For 9 crystals of four elements, volume per atom, bulk modulus, Poisson's ratio and estimated Vickers hardness were calculated with PET-OMat-S using UPET. The results are given below. These results do not establish that all listed crystals can be made, and some of them exist only on paper.

```
crystal       structure  volume per atom (Å³)  bulk modulus (GPa)  Poisson's ratio  estimated Vickers hardness (GPa)
Al3Ga2Sb3As2        R3m                27.529                  52           0.2504                                 5
AlGa2Sb2P         I-4m2                26.882                  52           0.2431                                 5
Ga4SbAs2P            Pm                24.573                  57           0.2356                                 6
Al3GaIn4N8           Cm                13.349                 145           0.2728                                12
Al3GaSbAs3         Imm2                25.203                  59           0.2467                                 5
Ga2InBAs4          P3m1                22.647                  64           0.2794                                 5
AlGa5Sb2As4          P1                25.734                  54           0.2354                                 5
Al2GaSbAs2         P3m1                25.811                  56           0.2536                                 5
AlIn7AsN7            Pm                16.668                 107           0.3145                                 7
```

Crystals with a higher Poisson's ratio mostly have a higher bulk modulus as well. The tendency does not hold for Al3Ga2Sb3As2 compared with Ga4SbAs2P. Although the Poisson's ratio of Al3Ga2Sb3As2 is higher (0.2504 against 0.2356), its bulk modulus, 52 GPa, is lower than the 57 GPa of Ga4SbAs2P.